Computed band gap and mean nearest-neighbour distance of sheets that contain hafnium

For 11 sheets that contain hafnium, we calculated the band gap and mean nearest-neighbour distance with PBE, using CP2K. The results are given below.

| crystal | band gap (eV) | mean nearest-neighbour distance (Å) |
|---|---|---|
| ZrHfSeSO4 | 0.789 | 2.02 |
| ZrHfSeS3O2 | 1.117 | 2.12 |
| Hf2BrN2Cl | 2.198 | 2.35 |
| Hf3GeSe6S2 | 0.000 | 2.61 |
| ZrHf2TeSe2S3 | 0.223 | 2.61 |
| Hf4TeSe4S3 | 0.610 | 2.62 |
| Hf2Sn2Se5S3 | 0.000 | 2.62 |
| Hf3Te2SeS3 | 0.400 | 2.64 |
| ZrHf2SnTe3Se4S | 0.000 | 2.71 |
| HfSnSe4 | 0.000 | 2.71 |
| HfTe2 | 0.000 | 2.90 |

Where the mean nearest-neighbour distance is larger, the band gap is usually smaller. The trend does not hold for Hf3Te2SeS3 and Hf3GeSe6S2. Although the mean nearest-neighbour distance of Hf3Te2SeS3 is larger (2.64 Å compared with 2.61 Å), its band gap is larger, at 0.400 eV against 0.000 eV. HfTe2 has the largest mean nearest-neighbour distance in the table, and ZrHfSeSO4 has the smallest mean nearest-neighbour distance.